For 10 point defects in crystals that contain yttrium, gap between filled and empty levels and outward shift of the neighbours were computed. The method was PBEsol, and the program was the unnamed code. The table shows the results.

| crystal | crystal structure | defect | gap between filled and empty levels (eV) | mean outward shift of neighbours (Å) |
|---|---|---|---|---|
| YSc2Ga2N5 | R-3m | Y-on-Sc antisite, cell of 30 atoms | 0.91 | 0.1 |
| Y2GaInN4 | R-3m | In-on-Ga antisite, cell of 32 atoms | 1.79 | 0.1 |
| Y2Mn2O7 | Fd-3m | Y vacancy, cell of 43 atoms | 0.00 | -0.1 |
| YAl6GaIn4N12 | P1 | N vacancy (site 8 of 12), cell of 23 atoms | 0.00 | 0.0 |
| YPtBi | half-Heusler | Y vacancy, cell of 23 atoms | 0.00 | 0.1 |
| LaLuY2O6 | P3m1 | O vacancy (next to 3 La, 6 O and 3 Y), cell of 29 atoms | 1.01 | 0.0 |
| YCu3Te3 | R-3 | Cu vacancy, cell of 27 atoms | 0.00 | 0.0 |
| YSc3AlN5 | Cm | Sc vacancy (site 3 of 3), cell of 49 atoms | 0.00 | 0.2 |
| YScInN3 | P3m1 | Y-on-In antisite, cell of 24 atoms | 0.89 | 0.0 |
| LaYNb2O8 | C2 | O vacancy (site 1 of 4), cell of 23 atoms | 0.86 | 0.0 |

In this table, the gap between filled and empty levels does not follow the outward shift of the neighbours in any clear way.